**Calculated formation energy and density of states near the Fermi level, crystals that contain tantalum**

Here we collect formation energy and density of states near the Fermi level of 13 crystals that contain tantalum, each value calculated with PBE using SIESTA 5.4.2.

```
crystal      structure  formation energy (eV/atom)  DOS within 0.2 eV of the Fermi level (states/eV per atom)
Ba2TaSbO6       P4/mmm                      -2.529                                                       0.09
ZrTa2Si6          C222                      -0.527                                                       0.21
Ti4TaC5           R-3m                      -0.909                                                       0.23
Hf2TaC2N         P-3m1                      -1.272                                                       0.24
HfTa2C3          P-3m1                      -0.830                                                       0.27
Ta2NbSi6          C2/m                      -0.445                                                       0.29
TaPbS2        P6_3/mmc                      -0.945                                                       0.34
Ta2Pt3Ir3B2       P4mm                      -0.265                                                       0.35
Ti2Ta2CN3         Pmm2                      -1.417                                                       0.40
TaNb2P3         I4/mmm                      -0.598                                                       0.77
Ta2Nb3C5         P-6m2                      -0.244                                                       0.83
ZrTaMo            Cmmm                       0.082                                                       1.14
Ta2Co3Mo3         Amm2                       0.162                                                       1.30
```

The density of states near the Fermi level and the formation energy tend to rise together here: a higher density of states near the Fermi level usually comes with a higher formation energy. Not every pair follows the pattern. For Ti2Ta2CN3 and ZrTa2Si6, the densities of states near the Fermi level are 0.40 states/eV per atom and 0.21 states/eV per atom, so Ti2Ta2CN3 has the higher density of states near the Fermi level, yet the formation energies are -1.417 eV/atom and -0.527 eV/atom, and the formation energy of Ti2Ta2CN3 is the lower one. Among these crystals, Ta2Co3Mo3 shows the highest density of states near the Fermi level (1.30 states/eV per atom), while Ba2TaSbO6 shows the lowest (0.09 states/eV per atom).

Some of these crystals exist only on paper, and calculations like these do not show which of them can be made.